Results for crystals of space group P2_1/m: density, volume per atom and lattice parameter b

The density, volume per atom and lattice parameter b of 6 crystals of space group P2_1/m follow, all computed in the unnamed code with r2SCAN+SOC.

| crystal | density (g/cm³) | volume per atom (Å³) | b (Å) |
|---|---|---|---|
| YAl2N3 | 4.741 | 10.793 | 3.047 |
| YSc2N3 | 4.896 | 12.484 | 3.278 |
| YGa2N3 | 5.757 | 12.998 | 3.170 |
| Th2BrN2Cl | 8.181 | 20.549 | 4.093 |
| HfTi2N3 | 8.532 | 10.258 | 3.073 |
| Pd4SiGe3 | 8.825 | 15.797 | 3.521 |

Sorting by lattice parameter b roughly sorts by volume per atom too: the larger the lattice parameter b, the larger the volume per atom, on the whole. Not every pair follows the rule. The lattice parameter b of YSc2N3 is larger than that of YGa2N3, 3.278 Å against 3.170 Å, yet its volume per atom, 12.484 Å³, is smaller than that of YGa2N3, 12.998 Å³. The largest volume per atom belongs to Th2BrN2Cl (20.549 Å³), the smallest to HfTi2N3 (10.258 Å³).